The table lists the effective hole mass, band gap and effective electron mass of 8 crystals of space group R3m, which we calculate with r2SCAN in VASP. The structures come from a prior relaxation with PBEsol. The column for the mean atomic mass follows from each formula and needs no calculation.

| crystal | mean atomic mass (u) | hole mass (mₑ) | band gap (eV) | electron mass (mₑ) |
|---|---|---|---|---|
| AlGa6As4P3 | 59.9 | 0.208 | 1.351 | 0.200 |
| Ga2CS | 45.9 | 0.295 | 1.156 | 0.331 |
| ZnSe | 72.2 | 0.303 | 1.952 | 0.128 |
| Tl3SbS3 | 118.7 | 0.383 | 1.486 | 0.392 |
| Zn3Pb2SeS4 | 81.8 | 0.415 | 0.583 | 0.964 |
| Al2CS | 24.5 | 0.501 | 1.184 | 0.328 |
| Mg4SnTe4Se | 80.5 | 0.580 | 0.514 | 0.237 |
| Sc2ZnO4 | 31.3 | 1.103 | 3.220 | 0.788 |

Comparing the band gap with the mean atomic mass, we see no consistent pattern.